Density of states near the Fermi level, volume per atom, formation energy and density for crystals that contain phosphorus

The table lists 11 crystals that contain phosphorus. For each, it gives the density of states near the Fermi level, volume per atom, formation energy and density. The values were calculated with PBE+D3(BJ) in GPAW.

```
crystal    structure  DOS within 0.2 eV of the Fermi level (states/eV per atom)  volume per atom (Å³)  formation energy (eV/atom)  density (g/cm³)
ZrMoPCl         Pmm2                                                      0.459                 16.79                      -0.760            6.270
Mo2PSe2         R-3m                                                      0.825                 18.14                      -0.293            6.971
IrP4            Immm                                                      0.276                 14.89                       0.043            7.052
TaPF            P3m1                                                      0.642                 16.29                      -0.975            7.847
TaFeP2Br2      P-6m2                                                      0.531                 18.07                      -0.296            7.022
Ta2AsPS6          Cm                                                      0.510                 19.79                      -0.546            5.539
WPBr           P-6m2                                                      0.828                 17.79                       0.109            9.172
VInP2Br2       P-6m2                                                      0.583                 22.83                      -0.395            4.697
PTeBr          P-6m2                                                      0.601                 23.62                       0.312            5.590
NbPBr           P3m1                                                      0.887                 20.04                      -0.528            5.629
VSbP2I2        P-6m2                                                      0.578                 24.98                      -0.165            5.411
```

We saw a tendency in the table. Where the density was higher, the volume per atom was mostly smaller. Compare TaFeP2Br2 with ZrMoPCl. The density of TaFeP2Br2 was 7.022 g/cm³, that of ZrMoPCl was 6.270 g/cm³. The volume per atom came to 18.07 Å³ and 16.79 Å³. So the volume per atom of TaFeP2Br2 was larger, against the tendency. The mean atomic mass of TaFeP2Br2 was 76.43 u. For ZrMoPCl it was 63.40 u. That difference explained the result. TaFeP2Br2 had the larger volume per atom but was still the denser of the two, because density is mass per atom over volume per atom. Of all the crystals, VSbP2I2 reached the largest volume per atom: 24.98 Å³. IrP4 had the smallest volume per atom: 14.89 Å³. Whether each crystal can be made was not settled by these calculations. Some are paper crystals only.